Crystals of space group P6/mmm: calculated bulk modulus, elastic constant C44 and Young's modulus

This table collects our PBEsol results for the bulk modulus, elastic constant C44 and Young's modulus of 9 crystals of space group P6/mmm. We run all calculations in VASP.

| crystal | bulk modulus (GPa) | C44 (GPa) | Young's modulus (GPa) |
|---|---|---|---|
| HfTi3B8 | 263.76 | 269.5 | 590.9 |
| YZr3B8 | 229.50 | 244.9 | 508.5 |
| Sc3HfB8 | 216.81 | 216.4 | 493.2 |
| FeB2 | 309.28 | 145.6 | 374.1 |
| HfAl3B8 | 209.98 | 71.7 | 304.9 |
| ZrAl2 | 113.35 | 85.8 | 176.9 |
| LiZnC12 | 96.34 | 0.9 | 172.1 |
| LiHgC12 | 94.85 | 0.9 | 168.5 |
| LaMg2Al3 | 59.67 | 40.2 | 98.7 |

- Sorting the rows by bulk modulus shows that the Young's modulus mostly grows along with it, so a higher bulk modulus tends to mean a higher Young's modulus.
- FeB2 and YZr3B8 go against this tendency. The bulk modulus of FeB2 is higher (309.28 GPa against 229.50 GPa), yet its Young's modulus is lower (374.1 GPa against 508.5 GPa).
- For the remaining crystals the mean bulk modulus is 91.05 GPa, while for the 5 that contain boron it is 245.87 GPa.